For 9 crystals of four elements, minimum direct gaps were calculated with LDA in Quantum ESPRESSO 7.5. The table sums up what came out. We did not relax the structures in this step. That had already been done with PBEsol. The average atomic mass needs no calculation of this kind, since the formula fixes it. Keep in mind that these calculations cannot show whether all of these crystals can be made. Some of them exist only on paper.

| crystal | structure | minimum direct gap (eV) | mean atomic mass (u) |
|---|---|---|---|
| Zn2Cd2SeS3 | P3m1 | 1.0 | 66 |
| LaScAl2O6 | P-3m1 | 3.9 | 33 |
| RbKCd2F6 | P4/mmm | 4.4 | 46 |
| Al2GaInP4 | I-42m | 1.6 | 45 |
| AlGaB2N4 | Amm2 | 3.2 | 22 |
| K2NaAlF6 | Fm-3m | 6.8 | 24 |
| Ba2YTaO6 | P4/mmm | 2.4 | 64 |
| Sr2MgWO6 | Fm-3m | 2.9 | 48 |
| Hg3PIO4 | P2_13 | 1.7 | 92 |

For minimum direct gap, the range runs from 1.0 eV for Zn2Cd2SeS3 up to 6.8 eV for K2NaAlF6. Sorting by mean atomic mass mostly sorts by minimum direct gap in reverse: crystals with a higher mean atomic mass generally show a smaller minimum direct gap. RbKCd2F6 and AlGaB2N4 are a case where it does not hold. RbKCd2F6 has 46 u for mean atomic mass and AlGaB2N4 has 22 u, yet the minimum direct gap of RbKCd2F6 is larger, at 4.4 eV against 3.2 eV.